Crystals that contain fluorine and their calculated band gap and maximum atomic spin moment

Calculated values of the band gap and maximum atomic spin moment for 10 crystals that contain fluorine are summarized below. The calculations used r2SCAN as implemented in VASP. Relaxation of the crystal structures had been carried out earlier, with PBEsol.

```
crystal	structure	band gap (eV)	max. spin moment of an atom (μB)
LiMnF3	P2_13	2.737	4.6
K2CoAgF6	Fm-3m	0.000	2.9
Li2MnF6	P4_2/mnm	3.177	2.8
MnTl4SnF12	R-3m	2.710	2.8
KVF3	cubic perovskite	1.576	2.7
K3MoF6	Fm-3m	2.236	2.6
VOF	R-3m	1.792	1.9
NaTlNiF4	I4mm	2.544	1.8
NiF2	rutile	2.994	1.7
Cu2OF2	I4_1/amd	0.900	0.7
```

The largest band gap in the table belongs to Li2MnF6 (3.177 eV), and the smallest to K2CoAgF6 (0.000 eV). The maximum atomic spin moment does not follow the band gap in any evident way here. With almost equal band gaps (2.737 eV for LiMnF3, 2.710 eV for MnTl4SnF12), the two crystals still differ distinctly in maximum atomic spin moment: 4.6 μB against 2.8 μB.